This section looks at 8 crystals that contain cadmium. For each of them, the density, density of states near the Fermi level and mean nearest-neighbour distance were calculated with PBEsol, using VASP.

<table>
<tr><th>crystal</th><th>structure</th><th>density (g/cm³)</th><th>DOS within 0.2 eV of the Fermi level (states/eV per atom)</th><th>mean nearest-neighbour distance (Å)</th></tr>
<tr><td>MgCdGe</td><td>I-4m2</td><td>5.2</td><td>0.46</td><td>2.7930</td></tr>
<tr><td>Cd3PdN</td><td>Pm-3m</td><td>8.7</td><td>0.43</td><td>2.4065</td></tr>
<tr><td>MgCdCo2O4</td><td>Pm</td><td>5.3</td><td>0.42</td><td>1.9719</td></tr>
<tr><td>Cd4Te3Se</td><td>P4/mmm</td><td>7.3</td><td>0.37</td><td>2.8910</td></tr>
<tr><td>Mg3Cd5</td><td>P3m1</td><td>6.3</td><td>0.35</td><td>3.0329</td></tr>
<tr><td>NaCd2</td><td>cubic Laves</td><td>5.8</td><td>0.34</td><td>3.1032</td></tr>
<tr><td>CdSnP2</td><td>R3m</td><td>4.8</td><td>0.14</td><td>2.5005</td></tr>
<tr><td>BaZnCd2O4</td><td>P4/mmm</td><td>6.7</td><td>0.10</td><td>2.2856</td></tr>
</table>

Of the crystals in the table, MgCdGe has the highest density of states near the Fermi level, at 0.46 states/eV per atom, and BaZnCd2O4 has the lowest density of states near the Fermi level, at 0.10 states/eV per atom. No clear tendency links the density of states near the Fermi level to the density in these results. If the table is split, the 3 crystals that contain magnesium give a mean density of states near the Fermi level of 0.41 states/eV per atom, and the remaining crystals give 0.28 states/eV per atom.